In this section we look at 9 crystals of space group P-3m1 that contain iodine, whose lattice parameter c, formation energy and band gap were calculated with PBE in the unnamed plane-wave code and are given in the table below.

| crystal | c (Å) | formation energy (eV/atom) | band gap (eV) |
|---|---|---|---|
| Cs2RbPb3I9 | 11.063 | -1.12 | 1.48 |
| Ag3IBr2 | 10.223 | -0.34 | 0.64 |
| Cs2LiPb3I9 | 11.052 | -0.98 | 1.53 |
| Cu3IBr2 | 9.480 | -0.08 | 0.00 |
| K3IBr2 | 11.913 | -1.75 | 3.69 |
| Cs2RbSn3I9 | 10.868 | -1.06 | 0.46 |
| Cs2RbGe3I9 | 10.364 | -0.94 | 0.62 |
| Cs2TlPb3I9 | 11.076 | -0.98 | 1.52 |
| Cs2NaPb3I9 | 11.073 | -1.03 | 1.52 |

The table suggests that the band gap generally follows the lattice parameter c: crystals whose lattice parameter c is larger mostly have a band gap that is larger too. The tendency does not hold for Cs2RbSn3I9 and Ag3IBr2. With a larger lattice parameter c (10.868 Å against 10.223 Å), Cs2RbSn3I9 still has a smaller band gap (0.46 eV against 0.64 eV). In the table, K3IBr2 has the largest lattice parameter c and Cu3IBr2 the smallest, with values of 11.913 Å and 9.480 Å respectively. We should keep in mind that PBE tends to give band gaps smaller than those found by measurement.